For 10 crystals of the WC type, the formation energy and lattice parameter a were calculated with MS2, using GPAW, and are collected in the table.

```
crystal  formation energy (eV/atom)  a (Å)
NbS                           -0.99   3.28
VS                            -0.88   3.14
TaS                           -0.70   3.24
MoP                           -0.59   3.22
AgPd                          -0.04   2.79
AgPt                          -0.02   2.76
CuAg                           0.14   2.75
TiV                            0.22   2.77
BP                             1.01   3.01
BN                             1.40   2.46
```

In general, the formation energy is lower where the lattice parameter a is larger. One exception is given by BP and AgPt, with values of lattice parameter a of 3.01 Å and 2.76 Å and values of formation energy of 1.01 eV/atom and -0.02 eV/atom. Here the crystal with the larger lattice parameter a, BP, has the higher formation energy. A mean lattice parameter a of 3.22 Å is found for the 3 crystals that contain sulfur. For the others, the mean is 2.82 Å.